## A look at the density and lattice parameter a of crystals of space group P3_221

I ran PBE+D4 calculations in VASP for 6 crystals of space group P3_221, and the table collects the resulting density and lattice parameter a. The mean atomic mass is not a result of the calculations. I read it off the formula.

| crystal | density (g/cm³) | mean atomic mass (u) | a (Å) |
|---|---|---|---|
| SiO2 | 2.63 | 20.0 | 4.9207 |
| S | 2.26 | 32.1 | 4.2999 |
| Se | 5.39 | 79.0 | 4.0515 |
| HgS | 8.10 | 116.3 | 4.1663 |
| HgSe | 8.95 | 139.8 | 4.2837 |
| HgTe | 9.01 | 164.1 | 4.5220 |

If I sort the table by lattice parameter a, SiO2 comes out on top at 4.9207 Å and Se at the bottom at 4.0515 Å. I looked for a link between the lattice parameter a and the mean atomic mass in these crystals and did not find a clear one. With a lattice parameter a of 4.2999 Å for S and 4.2837 Å for HgSe, the two are nearly alike in that respect. Their mean atomic masses, 32.1 u and 139.8 u, are not.